Table of mean nearest-neighbour distance, energy above the bulk and band gap for sheets that contain selenium

The mean nearest-neighbour distance, energy above the bulk and band gap shown here for 7 sheets that contain selenium come from PBE+D3 calculations run in CP2K.

| crystal | form | mean nearest-neighbour distance (Å) | energy above the bulk (J/m²) | band gap (eV) |
|---|---|---|---|---|
| Bi3Se4 | 2 layers | 2.930 | 0.386 | 0.000 |
| BiSbTe2Se | 2 layers | 3.020 | 0.357 | 0.484 |
| Bi2Se2S | 2 layers | 2.899 | 0.375 | 0.543 |
| InBiSe3 | 2 layers | 2.792 | 0.355 | 0.575 |
| Sn2Se3S | 3 layers | 2.698 | 0.346 | 0.636 |
| SnSe2 | 2 layers | 2.756 | 0.332 | 0.656 |
| In2SeS | 2 layers | 2.611 | 0.298 | 1.099 |

In most cases, the crystals with a larger band gap show a lower energy above the bulk. Bi2Se2S doesn't follow this tendency: its band gap is larger than that of BiSbTe2Se (0.543 eV against 0.484 eV), yet its energy above the bulk is higher (0.375 J/m² against 0.357 J/m²). The highest energy above the bulk in the table belongs to Bi3Se4, at 0.386 J/m², and the lowest energy above the bulk belongs to In2SeS, at 0.298 J/m².